## Outward shift of the neighbours and maximum shift of a host atom for a set of point defects in crystals that contain magnesium

The table lists the outward shift of the neighbours and maximum shift of a host atom of 10 point defects in crystals that contain magnesium. All values were calculated with SevenNet-0 in SevenNet 0.13.0.

| crystal | crystal structure | defect | mean outward shift of neighbours (Å) | max. shift of a host atom (Å) |
|---|---|---|---|---|
| Mg2Hf3O8 | P6_3mc | Hf vacancy, cell of 25 atoms | 0.35 | 0.91 |
| MgZn4CdO6 | P3m1 | Zn vacancy (site 3 of 4), cell of 35 atoms | 0.45 | 0.46 |
| MgZn2Cd3Se2S4 | P3m1 | Zn vacancy (next to 4 S), cell of 35 atoms | 0.24 | 0.36 |
| Mg2TiGeO6 | R3 | Mg vacancy (site 2 of 2), cell of 39 atoms | 0.12 | 0.22 |
| Mg3MnO4 | Pm-3m | Mn vacancy, cell of 31 atoms | 0.19 | 0.20 |
| MgZn3Cd2O6 | Cm | Cd-on-Zn antisite (site 1 of 3), cell of 36 atoms | 0.18 | 0.19 |
| Mg4ZnCdO6 | Pm | Mg vacancy (site 2 of 4), cell of 23 atoms | 0.14 | 0.19 |
| Mg3Zn2CdO6 | P3m1 | O vacancy (site 6 of 6), cell of 35 atoms | -0.11 | 0.16 |
| MgTiCo6C2 | P4/mmm | Ti-on-Co antisite (site 1 of 3), cell of 40 atoms | 0.16 | 0.16 |
| Mg8SiGe3 | Pm-3m | Mg vacancy, cell of 23 atoms | 0.06 | 0.15 |

Crystals with a larger maximum shift of a host atom mostly have a larger outward shift of the neighbours. The tendency does not hold for the Mg vacancy in Mg2TiGeO6 and the Cd-on-Zn antisite in MgZn3Cd2O6. The maximum shift of a host atom of the Mg vacancy in Mg2TiGeO6 is larger (0.22 Å, against 0.19 Å for the Cd-on-Zn antisite in MgZn3Cd2O6). Its outward shift of the neighbours is smaller (0.12 Å, against 0.18 Å). The largest value of the maximum shift of a host atom is 0.91 Å, for the Hf vacancy in Mg2Hf3O8. The smallest is 0.15 Å, for the Mg vacancy in Mg8SiGe3.